# Results for crystals of space group C2/m that contain selenium: density and volume per atom

Entries: 11 crystals of space group C2/m that contain selenium. Columns: density and volume per atom, as calculated with PET-OMat-S in UPET. Unlike the other columns, the mean atomic mass needs no calculation: the formula fixes it.

| crystal | density (g/cm³) | mean atomic mass (u) | volume per atom (Å³) |
|---|---|---|---|
| Cr3Se4 | 5.58 | 67 | 20.07 |
| Cs3Cu8Se6 | 5.89 | 81 | 22.88 |
| Ge3Te2Se | 5.97 | 92 | 25.61 |
| Sn3Te2Se | 6.14 | 115 | 31.09 |
| Cd3Se2S | 6.36 | 88 | 22.94 |
| Ni3Se4 | 6.96 | 70 | 16.77 |
| Sn2Pb3Se5 | 7.15 | 125 | 29.13 |
| Co3Se4 | 7.24 | 70 | 16.14 |
| Pb3SeS2 | 7.55 | 127 | 28.04 |
| Pb6Te3Se2S | 7.82 | 151 | 32.13 |
| Pd3Bi2Se2 | 9.46 | 128 | 22.45 |

As a rule, though not without exceptions, a crystal with a larger volume per atom also has a higher mean atomic mass. Ge3Te2Se and Pd3Bi2Se2 run against this: Ge3Te2Se has the larger volume per atom (25.61 Å³ against 22.45 Å³), yet its mean atomic mass is lower, 92 u against 128 u.

Pb6Te3Se2S has the largest volume per atom (32.13 Å³), Co3Se4 the smallest (16.14 Å³). The 3 crystals that contain lead have a mean volume per atom of 29.77 Å³. The others average 22.24 Å³.